This report covers 9 aluminium-doped crystals that contain oxygen. Their change in volume per atom and maximum gap near the Fermi level were obtained from r2SCAN+D3(BJ) calculations carried out with the unnamed plane-wave code.

| crystal | crystal structure | defect | change in volume (%) | max. gap near the Fermi level (eV) |
|---|---|---|---|---|
| GaBiTeO6 | P312 | Al-doped, cell of 54 atoms | -0.52 | 2.902 |
| Mg3Zn5O8 | Cm | Al-doped, cell of 32 atoms | 0.07 | 2.170 |
| YGaO3 | P6_3cm | Al-doped, cell of 30 atoms | -0.85 | 3.813 |
| MgZnO2 | P-4m2 | Al-doped, cell of 32 atoms | 0.15 | 2.539 |
| Mg2SiSnO6 | R3 | Al-doped, cell of 40 atoms | 1.28 | 4.416 |
| TiSiO4 | P-6m2 | Al-doped, cell of 36 atoms | 1.86 | 4.238 |
| SiGeSn2O8 | Imm2 | Al-doped, cell of 48 atoms | -1.72 | 2.854 |
| HgO | Pnma | Al-doped, cell of 32 atoms | -2.87 | 1.133 |
| ZnSn3O4 | I4mm | Al-doped, cell of 32 atoms | -1.61 | 1.326 |

Among these crystals, Al-doped HgO has the smallest maximum gap near the Fermi level, 1.133 eV, while Al-doped Mg2SiSnO6 has the largest maximum gap near the Fermi level, 4.416 eV. Most crystals with a larger change in volume per atom also show a larger maximum gap near the Fermi level, but this holds as a tendency rather than a rule. The tendency does not hold for Al-doped MgZnO2 and Al-doped YGaO3. The change in volume per atom of Al-doped MgZnO2 is larger, 0.15 % compared with -0.85 %, but its maximum gap near the Fermi level, 2.539 eV, is smaller than that of Al-doped YGaO3, 3.813 eV. For the 3 crystals that contain silicon, the maximum gap near the Fermi level averages 3.836 eV, compared with 2.314 eV for all the others.